Computed density, formation energy and volume per atom for a set of crystals that contain hafnium

Calculated values of density, formation energy and volume per atom are reported here for 14 crystals that contain hafnium. They were obtained with CP2K at the PBE level.

| crystal | structure | density (g/cm³) | formation energy (eV/atom) | volume per atom (Å³) |
|---|---|---|---|---|
| Hf3SnO8 | P3m1 | 3.63 | −2.81 | 29.795 |
| HfO2 | P3_121 | 4.76 | −3.34 | 24.464 |
| HfTi3O8 | Immm | 5.58 | −3.14 | 11.157 |
| HfSi2Ge2C | Imm2 | 5.74 | 0.12 | 18.893 |
| Sr2ZrHfO6 | P4/mbm | 6.37 | −3.37 | 14.112 |
| HfTi2MoSi4 | Pmm2 | 6.40 | −0.39 | 15.648 |
| HfTiRu2O8 | P2/m | 6.83 | −2.04 | 11.267 |
| Zr2HfSn3N8 | C2/m | 7.09 | −0.59 | 13.864 |
| ZrHfCo4Si4 | Cmmm | 7.65 | −0.74 | 13.405 |
| ZrHf3Nb2C3N3 | Pm | 10.39 | −1.33 | 11.860 |
| HfVMn | Imma | 10.48 | −0.23 | 15.023 |
| HfWO4 | Pc | 10.75 | −2.57 | 10.971 |
| Zr2HfW3N6 | P3 | 11.81 | −1.12 | 11.676 |
| HfTiTa2N4 | P2/m | 12.61 | −1.45 | 10.601 |

- Hf3SnO8 shows the largest volume per atom of all entries, 29.795 Å³. At the other end of the range lies HfTiTa2N4, with 10.601 Å³.
- The density and the volume per atom are inversely correlated in this set: a higher density is mostly accompanied by a smaller volume per atom.
- A comparison of HfVMn and HfTi3O8 runs against this tendency. HfVMn has the higher density of the two (10.48 g/cm³ against 5.58 g/cm³), while its volume per atom (15.023 Å³) is larger than that of HfTi3O8 (11.157 Å³).
- The mean atomic mass is 94.8 u for HfVMn and 37.5 u for HfTi3O8. This difference outweighs the larger volume per atom of HfVMn, which is why HfVMn is the denser crystal, density being the ratio of mean atomic mass to volume per atom.